## Computed electron affinity, band gap and surface energy for films with (001) faces

Below are r2SCAN values of electron affinity, band gap and surface energy for 7 films with (001) faces, all calculated with the unnamed plane-wave code.

| crystal | crystal structure | film | electron affinity (eV) | band gap (eV) | surface energy (J/m²) |
|---|---|---|---|---|---|
| Bi2SO2(001) | Pnnm | 9.5 Å | 4.03 | 0.8 | 0.71 |
| NaSb(001) | P2_1/c | 11.0 Å | 2.44 | 1.1 | 0.23 |
| PbS(001) | rock salt | 9.0 Å | 3.32 | 1.3 | 0.30 |
| CaC2(001) | I4/mmm | 12.7 Å | 4.31 | 2.0 | 0.71 |
| TiO2(001) | Pnma | 4.5 Å | 4.07 | 2.6 | 0.85 |
| SiO2(001) | P4_12_12 | 15.8 Å | 3.86 | 4.5 | 2.21 |
| HfO2(001) | rutile | 9.6 Å | 1.73 | 4.5 | 1.95 |

The 4 crystals that contain oxygen have a mean band gap of 3.1 eV, the others one of 1.5 eV. A larger band gap mostly goes with a higher surface energy, though not in every case. Exceptions exist. One is PbS(001), whose band gap of 1.3 eV is larger than the 0.8 eV of Bi2SO2(001), while its surface energy of 0.30 J/m² is lower than the 0.71 J/m² of Bi2SO2(001).